Table of refractive index at 589 nm, extinction coefficient at 193 nm and onset of strong absorption for crystals that contain zinc

Below are the refractive index at 589 nm, extinction coefficient at 193 nm and onset of strong absorption of 16 crystals that contain zinc. All values were calculated with r2SCAN (shifted to the HSE06 gap), using VASP 6.6.1.

| crystal | structure | refractive index at 589 nm | extinction coefficient at 193 nm | onset of absorption above 10 per μm (eV) |
|---|---|---|---|---|
| ZnCdC2N4 | P-3m1 | 2.1 | 1.410 | 5.205 |
| InGaZnO4 | R3m | 1.9 | 0.373 | 4.602 |
| Zn3Be2TeS4 | R3m | 2.4 | 1.744 | 4.555 |
| ZnGeO3 | R-3 | 1.9 | 0.251 | 5.587 |
| ZnIn2SnSb4 | I-42m | 4.1 | 2.291 | 1.550 |
| ZnCu2GeSe4 | I-42m | 3.3 | 1.648 | 1.753 |
| Zn3Cd2TeS4 | R3m | 2.6 | 1.860 | 3.345 |
| ZnBeSi2As4 | I-42m | 3.5 | 2.941 | 2.650 |
| ZnGeO3 | R3c | 2.0 | 0.287 | 5.106 |
| ZnCu2GeS4 | I-4 | 3.0 | 1.299 | 2.664 |
| Mg2Zn3TeS4 | R3m | 2.3 | 1.849 | 4.197 |
| MgZnGa2In2O8 | Pm | 1.9 | 0.368 | 4.700 |
| ZnCN2 | R-3m | 2.1 | 1.639 | 5.410 |
| ZnCu2GeS4 | I-42m | 3.0 | 1.436 | 2.541 |
| ZnSiO3 | R3c | 1.8 | 0.016 | 7.273 |
| ZnBeSn2As4 | I-42m | 4.1 | 2.719 | 2.096 |

The extinction coefficient at 193 nm ranges from 0.016 for ZnSiO3 to 2.941 for ZnBeSi2As4. In most cases, a crystal whose refractive index at 589 nm is higher also has a higher extinction coefficient at 193 nm. An exception: ZnCu2GeS4 (I-4), with a higher refractive index at 589 nm than Mg2Zn3TeS4 (3.0 against 2.3), has an extinction coefficient at 193 nm of 1.299, which is lower than the 1.849 of Mg2Zn3TeS4. The 5 crystals that contain oxygen have a mean extinction coefficient at 193 nm of 0.259. The others have a mean of 1.894.